## Distance to the site's neighbours and maximum gap near the Fermi level of point defects in crystals that contain sulfur, a worked exercise

Consider the following 6 point defects in crystals that contain sulfur. Their distance to the site's neighbours and maximum gap near the Fermi level were calculated using GPAW at the PBE level, and the results are given in the table.

| crystal | crystal structure | defect | mean distance to neighbours (Å) | max. gap near the Fermi level (eV) |
|---|---|---|---|---|
| Cd2HgS3 | Imm2 | Sb-doped, cell of 30 atoms | 2.74 | 0.2 |
| Na2LiSc3S6 | P2/m | Sb-doped, cell of 24 atoms | 2.76 | 0.4 |
| HfSeS | – | Cl-doped, sheet, cell of 36 atoms | 2.72 | 0.9 |
| MoSeS | – | Ta-doped, sheet, cell of 36 atoms | 2.52 | 1.2 |
| WS2 | – | 12.5% As, sheet | 2.59 | 1.5 |
| Ga2CdS4 | I-4 | Zn-doped, cell of 35 atoms | 2.35 | 2.0 |

The maximum gap near the Fermi level is largest for Zn-doped Ga2CdS4 (2.0 eV) and smallest for Sb-doped Cd2HgS3 (0.2 eV). As a general tendency, where the distance to the site's neighbours is larger, the maximum gap near the Fermi level is smaller. Compare Sb-doped Na2LiSc3S6 with Sb-doped Cd2HgS3: Sb-doped Na2LiSc3S6 has the larger distance to the site's neighbours, 2.76 Å as against 2.74 Å, and yet its maximum gap near the Fermi level (0.4 eV) is larger than that of Sb-doped Cd2HgS3 (0.2 eV).